This table contains 7 crystals that contain germanium. Their Debye temperature, density and shear modulus were not taken from experiment but calculated with MACE-MPA-0 in MACE.

| crystal | elastic Debye temperature (K) | density (g/cm³) | shear modulus (GPa) |
|---|---|---|---|
| Mg2Ge2AsP3 (C2) | 312.02 | 3.26 | 22.9 |
| SiGe2Pb (Pmm2) | 202.43 | 5.96 | 19.5 |
| W5Si7Ge3 (Fmm2) | 553.47 | 10.54 | 172.6 |
| Pt4SiGe3 (I4mm) | 236.27 | 13.52 | 42.0 |
| GeO2 (P3_221) | 345.10 | 4.03 | 26.0 |
| ZrTaSiGe (Pmmm) | 323.23 | 8.84 | 55.9 |
| VW2Si3Ge3 (Cm) | 522.56 | 9.39 | 139.2 |

In general, a higher shear modulus goes with a higher Debye temperature in this table, although the relation does not hold for every pair. One deviation is found for Pt4SiGe3 and Mg2Ge2AsP3. The shear modulus is 42.0 GPa for Pt4SiGe3 and 22.9 GPa for Mg2Ge2AsP3, while the Debye temperature is 236.27 K and 312.02 K, so the Debye temperature of Pt4SiGe3 is lower despite its higher shear modulus. The highest shear modulus in the table is found for W5Si7Ge3 (172.6 GPa), the lowest for SiGe2Pb (19.5 GPa).